For 11 point defects in crystals that contain selenium, the distance to the site's neighbours and change in volume per atom were calculated with MACE-MPA-0+D3(BJ), using MACE, and the results are collected in the following table.

| crystal | crystal structure | defect | mean distance to neighbours (Å) | change in volume (%) |
|---|---|---|---|---|
| WMoSe4 | P-3m1 | 16.7% Bi | 2.79 | 2.1 |
| Ga2Tl2TeSe3 | P3m1 | 12.5% Mg | 2.72 | −0.6 |
| Sn2Se3S | P-3m1 | 8.33% Nb | 2.63 | −0.5 |
| Al3Ga5Se8 | P3m1 | 8.33% Cd | 2.62 | 1.0 |
| GaInTeSe | R3m | As-doped, −2.4% biaxial strain in the (0001) plane, cell of 28 atoms | 2.60 | −0.9 |
| W3MoSe6S2 | P3m1 | 4.17% As | 2.54 | −0.1 |
| GaInSeS | P-6m2 | Cl-doped, cell of 32 atoms | 2.52 | −0.6 |
| W2SeS3 | P3m1 | 12.5% Ta | 2.49 | 0.7 |
| Ga2SeS | P3m1 | Cl-doped, cell of 48 atoms | 2.48 | −1.5 |
| Ga3InSe4 | Cm | 16.7% Si | 2.43 | −1.8 |
| Zn2HgSeS2 | P3m1 | 25% Al | 2.42 | −1.3 |

Of the crystals listed, WMoSe4 with 16.7% Bi has the largest change in volume per atom, 2.1 %, and Ga3InSe4 with 16.7% Si the smallest, −1.8 %. A tendency can be seen in the table: a larger distance to the site's neighbours mostly comes with a larger change in volume per atom. An exception is Ga2Tl2TeSe3 with 12.5% Mg. Its distance to the site's neighbours of 2.72 Å exceeds the 2.49 Å of W2SeS3 with 12.5% Ta, but its change in volume per atom, −0.6 %, is smaller than that of W2SeS3 with 12.5% Ta, 0.7 %. Averaged over the 3 crystals that contain tungsten, the change in volume per atom is 0.9 %. For the remaining crystals the mean is −0.8 %.